### Ionisation energy, electron affinity and band gap for a set of films that contain germanium

Table entries give the ionisation energy, electron affinity and band gap for 8 films that contain germanium. These values come from vdW-DF2 calculations carried out in SIESTA 5.4.2. The geometries used here come from an earlier relaxation with PBE.

| crystal | crystal structure | film | ionisation energy (eV) | electron affinity (eV) | band gap (eV) |
|---|---|---|---|---|---|
| TiGeO4(010) | Cmmm | 9.8 Å | 7.717 | 7.110 | 0.61 |
| GeSnO4(010) | Cmmm | 6.6 Å | 7.857 | 6.784 | 1.07 |
| ZnGeN2(11-20) | R3m | 4.8 Å | 5.866 | 5.372 | 0.49 |
| SiGeO4(110) | C222_1 | 15.2 Å | 8.480 | 4.659 | 3.82 |
| ZnGeSeC(11-20) | R3m | 5.3 Å | 4.838 | 4.534 | 0.30 |
| SiGe(001) | Pmma | 16.8 Å, H-capped | 5.010 | 4.074 | 0.94 |
| GeSnS2(010) | Cm | 7.9 Å | 4.899 | 3.855 | 1.04 |
| SiGe2(100) | I-4m2 | 8.0 Å, H-capped | 4.889 | 3.647 | 1.24 |

The table shows a tendency for the ionisation energy to grow as the electron affinity grows. The tendency does not hold for TiGeO4(010) and SiGeO4(110). Of the two, TiGeO4(010) has the larger electron affinity, at 7.110 eV compared with 4.659 eV. Its ionisation energy, however, is lower: 7.717 eV compared with 8.480 eV.

The tendency is broken once more by ZnGeSeC(11-20) in comparison with GeSnS2(010). Of the two, ZnGeSeC(11-20) shows the larger electron affinity, 4.534 eV as opposed to 3.855 eV. Its ionisation energy of 4.838 eV is lower than that of GeSnS2(010), which is 4.899 eV. The mean electron affinity is 6.184 eV for the 3 crystals that contain oxygen. It is 4.296 eV for all other crystals in the table. The electron affinity ranges from 3.647 eV for SiGe2(100) to 7.110 eV for TiGeO4(010).